This section collects minimum direct gap, effective hole mass and volume per atom for 10 crystals that contain tin. All values are my own rev-vdW-DF2 results from VASP 6.6.1.

<table>
<tr><th>crystal</th><th>structure</th><th>minimum direct gap (eV)</th><th>hole mass (mₑ)</th><th>volume per atom (Å³)</th></tr>
<tr><td>Sn2Pb2Te3Se</td><td>Pm</td><td>0.51</td><td>0.2</td><td>32.15</td></tr>
<tr><td>Sn2Se3S</td><td>P2_1/m</td><td>0.61</td><td>0.7</td><td>25.50</td></tr>
<tr><td>GeSnS2</td><td>P2_1/m</td><td>1.02</td><td>0.5</td><td>22.87</td></tr>
<tr><td>PtSnS4</td><td>P2/m</td><td>1.19</td><td>0.5</td><td>20.67</td></tr>
<tr><td>Mg3Sn5O8</td><td>P4mm</td><td>1.25</td><td>1.5</td><td>17.66</td></tr>
<tr><td>MgSn3O4</td><td>R3m</td><td>1.40</td><td>0.6</td><td>17.45</td></tr>
<tr><td>PtSnS4</td><td>P3m1</td><td>1.40</td><td>1.1</td><td>21.10</td></tr>
<tr><td>Zn2GeSn3O6</td><td>P4mm</td><td>1.70</td><td>0.9</td><td>16.99</td></tr>
<tr><td>SnPbO2</td><td>Cmc2_1</td><td>1.71</td><td>1.4</td><td>18.24</td></tr>
<tr><td>Zn3SnS4</td><td>Pm</td><td>2.14</td><td>1.4</td><td>24.11</td></tr>
</table>

I see a general tendency for minimum direct gap and effective hole mass to increase together. Zn2GeSn3O6 goes against this. Its minimum direct gap is larger than that of Mg3Sn5O8 (1.70 eV against 1.25 eV), yet its effective hole mass is smaller (0.9 mₑ against 1.5 mₑ). Mg3Sn5O8 has the largest effective hole mass in the table, at 1.5 mₑ, and Sn2Pb2Te3Se the smallest, at 0.2 mₑ.